**Table of work function and density of states near the Fermi level for films with (010) faces**

We calculated the work function and density of states near the Fermi level of 13 films with (010) faces with PBE, using Quantum ESPRESSO. The results are listed below.

```
crystal         crystal structure                     film  work function (eV)  DOS within 0.2 eV of the Fermi level (states/eV per atom)
ZrTiC2(010)                  Pmmn                    6.8 Å                 4.0                                                      0.183
Zr3Ti2VC6(010)               C2/m                    9.6 Å                 3.2                                                      0.338
TaNbAsP(010)                 Imm2                    6.9 Å                 4.7                                                      0.527
W2Si2GeC(010)                   –    8 Å, C at the surface                 4.7                                                      0.537
Ni3PdSiGe(010)             P2_1/m                    7.5 Å                 4.8                                                      0.618
Ti5Al2Si8(010)                  –  10 Å, Al at the surface                 4.4                                                      0.620
NiPtSi2(010)               Pmn2_1                    5.4 Å                 5.1                                                      0.636
HfWO4(010)                   Cmmm                   10.5 Å                 3.3                                                      0.700
WMoC(010)                P2_12_12                   10.5 Å                 3.8                                                      0.703
YNi(010)                     Pnma                    8.2 Å                 3.4                                                      0.767
NbW2Mo3(010)                 Cmm2                    9.0 Å                 4.6                                                      0.848
TaW(010)                     Imma                    6.8 Å                 4.7                                                      0.966
AlCo(010)                    C2/m                    5.8 Å                 4.7                                                      1.016
```

The density of states near the Fermi level does not follow the work function in any clear way here. AlCo(010) has the highest density of states near the Fermi level in the table, 1.016 states/eV per atom, and ZrTiC2(010) has the lowest density of states near the Fermi level, 0.183 states/eV per atom. For the 3 entries that contain titanium, the mean density of states near the Fermi level comes to 0.380 states/eV per atom. The other entries average 0.732 states/eV per atom.